Calculations were carried out with UPET 0.3.1 at the PET-OMAD-S+D3(BJ) level for 11 crystals that contain nitrogen. The bulk modulus, transverse speed of sound and volume per atom obtained are listed below.

| crystal | bulk modulus (GPa) | transverse speed of sound (km/s) | volume per atom (Å³) |
|---|---|---|---|
| Sc2Al3InN6 (Amm2) | 236.80 | 5.481 | 9.890 |
| AlN (P6_3/mmc) | 218.48 | 5.869 | 9.600 |
| YSc2AlN4 (Cmmm) | 209.57 | 5.254 | 10.951 |
| GaInBN3 (Cm) | 201.94 | 3.109 | 10.203 |
| YSc4N5 (Immm) | 201.93 | 5.736 | 11.502 |
| In2BN3 (Cmc2_1) | 193.66 | 3.676 | 11.142 |
| SiGe4SnN8 (Pm) | 142.89 | 3.660 | 12.303 |
| Mg4SiSn3N8 (P3m1) | 134.29 | 3.308 | 12.851 |
| Ge5SnN8 (Pm) | 133.49 | 3.353 | 12.748 |
| Hf3Ge3N8 (P-6) | 130.26 | 2.192 | 14.279 |
| Al4B3As6N (R3m) | 95.50 | 3.122 | 16.504 |

The volume per atom ranges from 9.600 Å³ for AlN to 16.504 Å³ for Al4B3As6N. Where the bulk modulus is higher, the volume per atom is mostly smaller. Sc2Al3InN6 goes against this: its bulk modulus is higher than that of AlN (236.80 GPa against 218.48 GPa), yet its volume per atom is larger (9.890 Å³ against 9.600 Å³). When the crystals are divided according to whether they contain indium, mean volumes per atom of 10.412 Å³ (for the 3 that do) and 12.592 Å³ (for the others) are found.

Calculations of this kind do not establish that every crystal listed can be made. Some of them exist only on paper.